Crystals that contain copper: calculated density of states near the Fermi level and formation energy

I ran PBE calculations in ABINIT for 9 crystals that contain copper, and the table below gives the density of states near the Fermi level and formation energy that came out of them. I included the mean atomic mass, though it comes from the formula alone and not from the calculations. Whether all of these crystals can be made is not something these calculations can tell, and some of them exist only on paper so far.

```
crystal,structure,DOS within 0.2 eV of the Fermi level (states/eV per atom),formation energy (eV/atom),mean atomic mass (u)
LiCuH2,P4/mmm,0.065,-0.09,18
Al3CuPtRh3,P4mm,0.240,-0.85,81
HfCu,WC type,0.989,0.17,121
CuAu,WC type,0.313,0.03,130
TiCu2Ag,Heusler,0.806,0.01,71
Al3CuPd3Pt,P4mm,0.397,-0.74,82
CoCu2Sn,P4/mmm,0.660,0.08,76
Al3CuAg3Pt,P4mm,0.281,-0.18,83
TaCu2Ir,P4/mmm,0.946,-0.05,125
```

The density of states near the Fermi level and the formation energy broadly go together here, so that a higher density of states near the Fermi level usually comes with a higher formation energy. An example that does not follow the pattern is Al3CuPd3Pt, whose density of states near the Fermi level of 0.397 states/eV per atom exceeds the 0.065 states/eV per atom of LiCuH2, while the formation energy of Al3CuPd3Pt (−0.74 eV/atom) is lower than that of LiCuH2 (−0.09 eV/atom). The mean density of states near the Fermi level is 0.306 states/eV per atom for the 3 crystals that contain platinum and 0.630 states/eV per atom for all the others.